Calculated data: maximum zone-centre phonon frequency without LO shift, longitudinal speed of sound and transverse speed of sound of 17 crystals that contain nitrogen. Method: PBEsol. Program: unnamed code.

| crystal | structure | max. phonon at Γ, no LO shift (cm⁻¹) | longitudinal speed of sound (km/s) | transverse speed of sound (km/s) |
|---|---|---|---|---|
| Y3ZnN | Pm-3m | 403 | 5.6 | 3.373 |
| Sc3AgN | Pm-3m | 440 | 5.8 | 2.888 |
| AlN | rock salt | 464 | 11.7 | 7.447 |
| MgHf3N4 | Pm-3m | 543 | 6.7 | 4.075 |
| CaHfN2 | I4_1/amd | 552 | 6.1 | 3.312 |
| Ti2TaWN2 | P4mm | 581 | 5.9 | 3.159 |
| Y3HfN4 | Cmmm | 590 | 7.1 | 4.354 |
| Li5ZrAs2N | P4/mmm | 602 | 6.0 | 3.602 |
| Ti3NbN4 | Pmmm | 607 | 9.5 | 5.614 |
| HfNbMo2N4 | P2/m | 611 | 7.6 | 4.327 |
| TiWN | Pmn2_1 | 631 | 6.6 | 3.666 |
| ZrHfN2 | P-6m2 | 653 | 6.8 | 3.907 |
| TaRuCN | P3m1 | 667 | 5.8 | 3.054 |
| Cu3N | ReO3 type | 673 | 5.5 | 2.575 |
| Ti2MoCN2 | P3m1 | 677 | 9.1 | 5.274 |
| Ti2VMoN2 | Imm2 | 682 | 7.3 | 3.935 |
| MgGeN2 | P3m1 | 819 | 7.3 | 4.052 |

The transverse speed of sound follows the longitudinal speed of sound in most cases. A higher longitudinal speed of sound tends to mean a higher transverse speed of sound. Compare Ti2TaWN2 with Y3ZnN. Ti2TaWN2 has the higher longitudinal speed of sound (5.9 km/s against 5.6 km/s), but its transverse speed of sound is lower (3.159 km/s against 3.373 km/s). Longitudinal speed of sound ranges from 5.5 km/s for Cu3N to 11.7 km/s for AlN. Makeability is not shown here. Some entries are crystals that exist only on paper.